For 8 crystals that contain strontium we calculated the bulk modulus, density and shear modulus with PET-OMAD-S in UPET 0.3.1, and the results are in the table below. The mean atomic mass column is taken from the formula rather than from the calculations.

<table>
<tr><th>crystal</th><th>bulk modulus (GPa)</th><th>mean atomic mass (u)</th><th>density (g/cm³)</th><th>shear modulus (GPa)</th></tr>
<tr><td>Sr2Ca (C2/c)</td><td>13.39</td><td>71.8</td><td>2.493</td><td>6.99</td></tr>
<tr><td>BaSrAl8 (P4/nmm)</td><td>51.03</td><td>44.1</td><td>3.276</td><td>13.96</td></tr>
<tr><td>BaSr2Hg3 (P-3m1)</td><td>29.10</td><td>152.4</td><td>8.033</td><td>16.21</td></tr>
<tr><td>Sr2CuCBr (P4/mmm)</td><td>51.33</td><td>66.1</td><td>4.937</td><td>20.63</td></tr>
<tr><td>Sr4Hf4Pb4BiAs (P1)</td><td>47.78</td><td>155.5</td><td>9.182</td><td>21.82</td></tr>
<tr><td>BaSr3F8 (Pm-3m)</td><td>66.72</td><td>46.0</td><td>4.554</td><td>30.90</td></tr>
<tr><td>SrSi2 (P4_332)</td><td>58.16</td><td>47.9</td><td>3.494</td><td>30.91</td></tr>
<tr><td>SrF2 (fluorite)</td><td>74.01</td><td>41.9</td><td>4.372</td><td>35.48</td></tr>
</table>

Of all crystals in the table, SrF2 has the highest shear modulus (35.48 GPa) and Sr2Ca the lowest shear modulus (6.99 GPa). On the whole, the bulk modulus and the shear modulus go up together: a higher bulk modulus tends to come with a higher shear modulus. BaSrAl8 and BaSr2Hg3 go the other way. Although the bulk modulus of BaSrAl8 (51.03 GPa) is higher than that of BaSr2Hg3 (29.10 GPa), the shear modulus of BaSrAl8 (13.96 GPa) is lower than that of BaSr2Hg3 (16.21 GPa).